Using FLEUR at the PW91 level, we obtained the maximum atomic spin moments of 16 crystals that contain nickel, as listed below. For the geometries, we relied on an earlier relaxation with PBE. Unlike the other columns, the mean atomic mass is obtained from the formula rather than from the calculations.

| crystal | structure | max. spin moment of an atom (μB) | mean atomic mass (u) |
|---|---|---|---|
| NiAgAuPd | Cm | 0.462 | 117 |
| Ni4Pt | R-3m | 0.737 | 86 |
| NiPt | P4/mmm | 0.756 | 127 |
| AlCoNiPt | P4mm | 1.270 | 85 |
| Co2NiRu3 | P4/mmm | 1.415 | 80 |
| CoNi3Cu8 | Pm-3m | 1.621 | 62 |
| Co3Ni2Ag | P-3m1 | 1.778 | 67 |
| Co2Ni9Pt | P-3m1 | 1.857 | 70 |
| CoNi3PdPt3 | Pmm2 | 1.987 | 116 |
| Mn2Ni2N | Cmmm | 2.653 | 48 |
| AlFeNi2 | P4/mmm | 2.777 | 50 |
| Fe4CoNi2Pt | P4/mmm | 2.805 | 74 |
| FeNi | CsCl type | 2.808 | 57 |
| FeCoNi9Pt | P3m1 | 2.956 | 70 |
| FeNiO2 | Fd-3m | 3.646 | 37 |
| MnNiO2 | I4_1/amd | 4.069 | 36 |

Among the crystals listed, the largest maximum atomic spin moment is found for MnNiO2, at 4.069 μB, while NiAgAuPd has the smallest, at 0.462 μB. Across the table, mean atomic mass and maximum atomic spin moment broadly move in opposite directions. For Fe4CoNi2Pt and CoNi3Cu8, the trend does not hold: the mean atomic mass is 74 u for Fe4CoNi2Pt and 62 u for CoNi3Cu8, whereas the maximum atomic spin moment is 2.805 μB and 1.621 μB, respectively, so the maximum atomic spin moment of Fe4CoNi2Pt is larger. Likewise, FeCoNi9Pt shows a higher mean atomic mass than Mn2Ni2N (70 u and 48 u, respectively) but a maximum atomic spin moment that is larger (2.956 μB against 2.653 μB).